## Calculated lattice parameter a, shear modulus and Poisson's ratio of crystals of the Cu3Au type that contain palladium

The table below lists the lattice parameter a, shear modulus and Poisson's ratio of 16 crystals of the Cu3Au type that contain palladium, all calculated with MACE-MPA-0 in MACE 0.3.16.

```
crystal   a (Å)  shear modulus (GPa)  Poisson's ratio
PdIr3    3.8720               156.33            0.294
Co3Pd    3.6501               101.16            0.272
TiPd3    3.9258                96.34            0.287
Ni3Pd    3.6469                88.56            0.301
FePd3    3.8978                80.30            0.297
Pd3Ir    3.9104                78.61            0.328
PdPt3    3.9611                57.51            0.383
MnPd3    3.9491                56.24            0.324
Cu3Pd    3.7245                56.00            0.326
Pd3Pt    3.9513                55.96            0.355
PdMo3    3.9681                55.82            0.391
AgPd3    3.9987                43.09            0.348
Fe3Pd    3.7319                39.59            0.370
Ag3Pd    4.1008                36.32            0.338
Au3Pd    4.1089                33.27            0.391
Cd3Pd    4.2582                23.20            0.364
```

For Cu3Pd 0.326, Ag3Pd 0.338, Au3Pd 0.391, each step down the group of the varying element raises the Poisson's ratio. In these crystals, a higher shear modulus generally goes along with a lower Poisson's ratio. The trend does not hold for every pair. For PdPt3 the shear modulus is 57.51 GPa, higher than the 36.32 GPa of Ag3Pd, but the Poisson's ratio of PdPt3 is 0.383, which is higher than the 0.338 found for Ag3Pd. Although the shear modulus of MnPd3 (56.24 GPa) is close to that of PdMo3 (55.82 GPa), the Poisson's ratio is 0.324 for the one and 0.391 for the other.